Here is what I got for 11 crystals that contain iodine. The table lists their minimum direct gap and effective hole mass, all calculated with r2SCAN in GPAW. For the structures I used PBEsol relaxations done in advance, with a different method from the one used here.

```
crystal,structure,minimum direct gap (eV),hole mass (mₑ)
Li2HgI4,P-42m,2.0,0.662
TlGeI2Br,Cm,1.0,0.169
K4HI3,P4/mmm,4.0,8.995
TaCu3As2I2,Cmm2,1.0,0.437
CaI2,Pnnm,3.9,0.708
CsGeI2Br,Cm,0.8,0.104
RbGeI2Br,Cm,0.9,0.115
Rb2TeI3Cl3,R3m,2.3,1.491
Ag2HgI4,P-42m,1.4,0.520
RbAgI2,P-3m1,3.0,0.892
Cs2TeI3Cl3,R3m,2.4,1.468
```

In general, the minimum direct gap and the effective hole mass go up together here. Where the minimum direct gap is larger, the effective hole mass tends to be larger too. One case that doesn't fit is CaI2 compared with Rb2TeI3Cl3. The minimum direct gap of CaI2 is 3.9 eV and that of Rb2TeI3Cl3 is 2.3 eV, but the effective hole mass of CaI2 (0.708 mₑ) is smaller than the 1.491 mₑ of Rb2TeI3Cl3. The mean minimum direct gap is 0.9 eV among the 3 crystals that contain germanium, against 2.5 eV among those that don't.